# Computed change in volume per atom and substitution energy for point defects in crystals that contain gallium

We computed the change in volume per atom and substitution energy of 12 point defects in crystals that contain gallium at the PBEsol level in GPAW, and the table gathers the values.

```
crystal	crystal structure	defect	change in volume (%)	substitution energy (eV)
GaCuSe2	I-42d	Pb-doped, −1.6% biaxial strain in the (001) plane, cell of 32 atoms	3.1	1.86
NaGa4	I4/mmm	W-doped, cell of 25 atoms	1.4	3.10
GaAlAs2	P3m1	Hg-doped, cell of 36 atoms	0.9	1.41
Al5GaAs6	P3m1	In-doped, cell of 48 atoms	0.8	0.32
Ga4InAs5	R3m	Hg-doped, cell of 40 atoms	0.7	1.29
YGa3	Cu3Au type	Ca-doped, cell of 32 atoms	0.2	1.08
YGa2	P6/mmm	Al-doped, cell of 24 atoms	0.2	0.37
GaIr	CsCl type	Al-doped, cell of 32 atoms	-0.2	-0.89
GaAl3As4	P-43m	Zn-doped, cell of 32 atoms	-0.3	0.84
GaInAs2	P-4m2	Ge-doped, cell of 32 atoms	-0.4	0.96
GaAlSb2	R3m	Zn-doped, cell of 28 atoms	-0.6	0.55
GaInAu	half-Heusler	Al-doped, cell of 24 atoms	-1.8	-0.31
```

Of all the entries, Pb-doped GaCuSe2 reaches the largest change in volume per atom (3.1 %), while Al-doped GaInAu has the smallest change in volume per atom (-1.8 %). Broadly, where the substitution energy is higher, the change in volume per atom is larger too. One exception is given by Ge-doped GaInAs2 and In-doped Al5GaAs6: the substitution energy is higher for Ge-doped GaInAs2 (0.96 eV) than for In-doped Al5GaAs6 (0.32 eV), while the change in volume per atom is smaller for Ge-doped GaInAs2 (-0.4 %) than for In-doped Al5GaAs6 (0.8 %). The tendency also fails for Zn-doped GaAlSb2 compared with Al-doped GaIr. The substitution energy of Zn-doped GaAlSb2 is higher (0.55 eV against -0.89 eV), and yet its change in volume per atom is smaller than that of Al-doped GaIr (-0.6 % against -0.2 %).